**Crystals that contain gold: calculated maximum zone-centre phonon frequency without LO shift and mean nearest-neighbour distance**

For 14 crystals that contain gold, the maximum zone-centre phonon frequency without LO shift and mean nearest-neighbour distance given below were calculated with PET-OMat-S using UPET. The mean atomic mass was obtained from the chemical formula rather than from the calculations.

```
crystal,structure,mean atomic mass (u),"max. phonon at Γ, no LO shift (cm⁻¹)",mean nearest-neighbour distance (Å)
MgAu3,P6_3/mmc,154,204,2.90
Ga4CuAu,Pmn2_1,90,193,2.62
Au4W,I4/m,194,139,2.83
InCuAu,P-6m2,125,170,2.67
Cu3Au3Sn2,Amm2,127,172,2.69
Ni6AuHg,P-6m2,94,243,2.53
InAu4Bi,R3,185,164,2.91
Li2AuAsS4,P-42m,52,364,2.32
Au4Pd,C2/m,179,157,2.86
InAg2Au,P4/mmm,132,135,2.93
LaNbCoAu,Amm2,122,178,2.66
V2FeAu,P4/mmm,89,256,2.46
Au6TeC,P-6m2,165,507,2.48
Au2IBr,R3m,150,140,2.70
```

Among these crystals, InAg2Au has the lowest maximum zone-centre phonon frequency without LO shift, 135 cm⁻¹, while that of Au6TeC is highest, 507 cm⁻¹. Comparing any two crystals, the one with the higher maximum zone-centre phonon frequency without LO shift usually has the smaller mean nearest-neighbour distance. The tendency does not hold for MgAu3 and InCuAu. Although MgAu3 has the higher maximum zone-centre phonon frequency without LO shift, 204 cm⁻¹ compared with 170 cm⁻¹, its mean nearest-neighbour distance of 2.90 Å is larger than the 2.67 Å of InCuAu. InAu4Bi and Au4W form a further exception: InAu4Bi has the higher maximum zone-centre phonon frequency without LO shift (164 cm⁻¹ against 139 cm⁻¹), yet its mean nearest-neighbour distance of 2.91 Å is larger than the 2.83 Å of Au4W.